# Computed distance to the site's neighbours, substitution energy and change in volume per atom of zinc-doped crystals

We calculated distance to the site's neighbours, substitution energy and change in volume per atom for 8 zinc-doped crystals. The method was PBE, and the program was VASP.

| crystal | crystal structure | defect | mean distance to neighbours (Å) | substitution energy (eV) | change in volume (%) |
|---|---|---|---|---|---|
| AlAg | P2/m | Zn-doped, cell of 32 atoms | 2.883 | 0.1 | -0.581 |
| Al10WMo | P312 | Zn-doped, cell of 36 atoms | 2.796 | 0.5 | -0.029 |
| LuInCu2 | Heusler | Zn-doped, cell of 32 atoms | 2.738 | 0.4 | -0.983 |
| ScInN2 | P-3m1 | Zn-doped, cell of 36 atoms | 2.318 | 1.0 | -0.927 |
| Sc3InN4 | Pmmm | Zn-doped, cell of 32 atoms | 2.300 | 0.8 | -1.204 |
| GaInO3 | R32 | Zn-doped, cell of 40 atoms | 2.177 | 2.0 | -1.043 |
| AlBN2 | P-4m2 | Zn-doped, cell of 32 atoms | 1.950 | 3.8 | 0.425 |
| AlB4PN4 | R3m | Zn-doped, cell of 40 atoms | 1.827 | 3.6 | 1.437 |

Where the substitution energy is higher, the distance to the site's neighbours is usually smaller. The tendency does not hold for Zn-doped Al10WMo and Zn-doped LuInCu2. Zn-doped Al10WMo has a higher substitution energy (0.5 eV vs. 0.4 eV). Its distance to the site's neighbours is nonetheless larger (2.796 Å vs. 2.738 Å). The substitution energy ranges from 0.1 eV for Zn-doped AlAg to 3.8 eV for Zn-doped AlBN2.

All defects are treated as neutral. The energies refer to exchange of atoms with the pure elements.